### Crystals that contain arsenic, density, formation energy and volume per atom from calculation

The table lists the density, formation energy and volume per atom of 18 crystals that contain arsenic, calculated with LDA in GPAW. The mean atomic mass is not a calculated quantity. It follows directly from the chemical formula.

| crystal | mean atomic mass (u) | density (g/cm³) | formation energy (eV/atom) | volume per atom (Å³) |
|---|---|---|---|---|
| WAs2 (I4/mmm) | 111.23 | 10.69 | 0.18 | 17.271 |
| CdSiAs2 (P3m1) | 72.58 | 5.12 | 0.08 | 23.536 |
| Al2AsP (R-3m) | 39.96 | 3.97 | -0.32 | 16.706 |
| Al2BiAs (R3m) | 84.47 | 5.30 | -0.14 | 26.468 |
| Ga3In2AuAs6 (P3m1) | 90.44 | 6.24 | -0.14 | 24.080 |
| Ga5In3As8 (Amm2) | 80.78 | 5.57 | -0.26 | 24.084 |
| Sc4Sb3As (Pm-3m) | 77.50 | 5.70 | -1.10 | 22.577 |
| Al4SbAs2P (Amm2) | 51.31 | 3.67 | -0.38 | 23.196 |
| TaNbWAsP2 (Cm) | 99.09 | 10.74 | -0.75 | 15.324 |
| BiAsTe2S (R3m) | 114.23 | 7.16 | -0.18 | 26.483 |
| PtAs2 (Pa-3) | 114.97 | 10.90 | -0.55 | 17.513 |
| In4AsP3 (I-42m) | 78.39 | 5.15 | -0.22 | 25.260 |
| NiAs2 (C2/c) | 69.51 | 6.95 | -0.17 | 16.605 |
| MgBeSi2As4 (I-4) | 48.65 | 3.93 | -0.21 | 20.563 |
| MgZn2AsP (P3m1) | 52.19 | 5.02 | -0.35 | 17.258 |
| Al2B2As3P (P-6m2) | 41.42 | 4.08 | 0.38 | 16.851 |
| Al3CuAs2Te2 (P-4m2) | 68.69 | 4.72 | -0.38 | 24.148 |
| Mg2AsBr (R3m) | 50.86 | 3.11 | -0.82 | 27.190 |

The formation energy of Al2B2As3P, 0.38 eV/atom, is the maximum of the set. The minimum, -1.10 eV/atom, belongs to Sc4Sb3As. Density and formation energy show no systematic correlation here.